Calculated elastic constant C12, elastic constant C13 and maximum zone-centre phonon frequency without LO shift of crystals of four elements

The elastic constant C12, elastic constant C13 and maximum zone-centre phonon frequency without LO shift of 16 crystals of four elements were calculated with LDA. The program was CP2K. The results are in the table.

| crystal | C12 (GPa) | C13 (GPa) | max. phonon at Γ, no LO shift (cm⁻¹) |
|---|---|---|---|
| ScAlBi2O6 (P-6m2) | 139.00 | 134.11 | 804.29 |
| Al3BP2N2 (P-4m2) | 41.62 | 113.67 | 734.41 |
| Al2GaInO6 (R3) | 165.58 | 122.42 | 701.63 |
| Al4TeSe2S (R3m) | 24.97 | 10.79 | 461.80 |
| Al2InAs2N (I-4m2) | 69.71 | 67.46 | 442.26 |
| AlIn2Sb2N (I-4m2) | 77.97 | 58.19 | 370.05 |
| Zn3Cd2Se2S3 (R3m) | 52.79 | 47.43 | 343.28 |
| AlIn2Sb2P (I-4m2) | 25.03 | 43.09 | 333.15 |
| GaTlGe2Te2 (R3m) | 22.15 | 14.93 | 274.16 |
| Zn2HgBiP (P4mm) | 23.02 | 29.59 | 274.01 |
| ScBiTe2S (R3m) | 27.61 | 31.02 | 245.92 |
| GeBi2Te2S2 (R3m) | 28.16 | 30.09 | 241.28 |
| BiAsTe2S (R3m) | 24.57 | 25.89 | 212.41 |
| SnPbSeS (R3m) | 30.96 | 46.68 | 188.19 |
| SnSb2Te2Se2 (R3m) | 25.45 | 30.07 | 181.49 |
| CdSnTeSe (P4/mmm) | 55.91 | 26.45 | 119.04 |

There is a trend. A higher elastic constant C12 tends to go with a higher elastic constant C13. Compare CdSnTeSe and AlIn2Sb2P. The elastic constant C12 is higher for CdSnTeSe, 55.91 GPa against 25.03 GPa. Still, the elastic constant C13 of CdSnTeSe is lower, 26.45 GPa against 43.09 GPa.

ScAlBi2O6 has the highest elastic constant C13 in the table, 134.11 GPa. The lowest elastic constant C13 belongs to Al4TeSe2S, with 10.79 GPa. The mean elastic constant C13 is 24.18 GPa for the 7 crystals that contain tellurium. For the others it is 73.63 GPa.